**Mean nearest-neighbour distance and density for a set of crystals that contain nickel**

The table covers 13 crystals that contain nickel. Each row gives mean nearest-neighbour distance and density as calculated with PET-OMat-S, using UPET 0.3.1.

```
crystal	structure	mean nearest-neighbour distance (Å)	density (g/cm³)
FeNi3O4	Pm-3m	2.1356	6.307
Co2NiPtSi8	I4/mmm	2.3445	6.020
AlCoNi	half-Heusler	2.3687	5.868
Li2HfNiS4	P2/m	2.4021	4.601
YNiGe3	Cmmm	2.4786	6.656
Mg4Ni3	C2/m	2.4816	3.988
FeCo3Ni	R3m	2.4818	8.799
CaNi5	P6/mmm	2.4891	6.766
La2Ni4Si3Ge	Amm2	2.5064	6.683
NbAlNi2	Heusler	2.5938	7.332
TaNi2	I4/mmm	2.5954	12.517
ZrInCdNi2	Cmmm	2.6380	8.335
CoNi3Sn4	R3	2.6463	9.027
```

Mg4Ni3 has the lowest density, 3.988 g/cm³, and TaNi2 the highest, 12.517 g/cm³. I see a tendency for the density to be higher in crystals whose mean nearest-neighbour distance is larger. Against this tendency, Mg4Ni3 has a larger mean nearest-neighbour distance than FeNi3O4 (2.4816 Å against 2.1356 Å) and yet a lower density (3.988 g/cm³ against 6.307 g/cm³). Compare Mg4Ni3 and FeCo3Ni. Their mean nearest-neighbour distance is nearly equal, 2.4816 Å against 2.4818 Å, yet the density is 3.988 g/cm³ for the one and 8.799 g/cm³ for the other.